## Computed effective electron mass and band gap of crystals that contain gallium

Here we list effective electron mass and band gap for 17 crystals that contain gallium. The calculations used r2SCAN+rVV10 and were run in VASP. Before these calculations, all structures had been relaxed with r2SCAN.

```
crystal	structure	electron mass (mₑ)	band gap (eV)
Sc3GaO6	R3	1.88	4.9
ScGaO3	R32	0.47	4.5
Sc2GaInO6	R3	0.43	3.9
Ga3SbN4	Cm	0.35	0.6
Al5GaAs3P3	P3m1	0.33	1.6
Al2Ga6AsP7	P3m1	0.30	1.6
AlGaIn2O6	Cm	0.26	2.4
Al3Ga5N8	P3m1	0.23	3.0
Al2Ga3N5	R3m	0.23	2.8
GaInCdS4	P222	0.21	2.0
Ga2In2Te3Se	Fmm2	0.20	0.5
Al2GaIn2N5	I-4m2	0.18	1.3
AlGa2In2P5	R3m	0.13	1.2
Ga2CuAuS4	I-4	0.13	0.8
Al2Ga3InAs6	P3m1	0.09	0.7
Ga7As6P	R3m	0.07	1.1
Ga2In4As3P3	P3m1	0.05	0.4
```

Crystals with a larger band gap mostly have a larger effective electron mass as well. There are exceptions. Compare GaInCdS4 and Ga3SbN4. GaInCdS4 has the larger band gap, 2.0 eV against 0.6 eV. But its effective electron mass is smaller, 0.21 mₑ against 0.35 mₑ. For the 3 crystals that contain scandium, the effective electron mass averages 0.93 mₑ. For the remaining crystals it averages 0.20 mₑ. The effective electron mass is largest for Sc3GaO6 and smallest for Ga2In4As3P3. The values are 1.88 mₑ and 0.05 mₑ.